Using UPET, the Debye temperature and elastic constant C13 of the 11 crystals of space group I-4 collected in this table were computed with PET-OMAD-S. The column of mean atomic masses is derived from the formulas rather than computed.

\begin{tabular}{lrrr}
\hline
crystal & elastic Debye temperature (K) & mean atomic mass (u) & C13 (GPa) \\
\hline
MgAl2GeN4 & 750.36 & 25.9 & 136.10 \\
GaPO4 & 358.49 & 27.4 & 20.41 \\
MgGa2GeN4 & 614.07 & 36.6 & 129.53 \\
GaCu2BS4 & 427.07 & 42.0 & 79.53 \\
MgIn2GeN4 & 463.82 & 47.8 & 114.36 \\
GaAg2BS4 & 273.00 & 53.1 & 69.75 \\
ZnAl2Se4 & 284.21 & 62.2 & 31.43 \\
CuAgHgSiSe4 & 206.31 & 89.5 & 52.03 \\
AlInHgSe4 & 188.05 & 94.0 & 26.71 \\
In2HgTe4 & 148.47 & 134.4 & 18.84 \\
HfSnTe4 & 122.22 & 134.6 & 11.72 \\
\hline
\end{tabular}

Crystals with a higher elastic constant C13 tend to have a higher Debye temperature as well. One deviation concerns CuAgHgSiSe4 and GaPO4, where the elastic constant C13 is higher for CuAgHgSiSe4 (52.03 GPa, compared with 20.41 GPa for GaPO4) but the Debye temperature of CuAgHgSiSe4 (206.31 K) is lower than that of GaPO4 (358.49 K).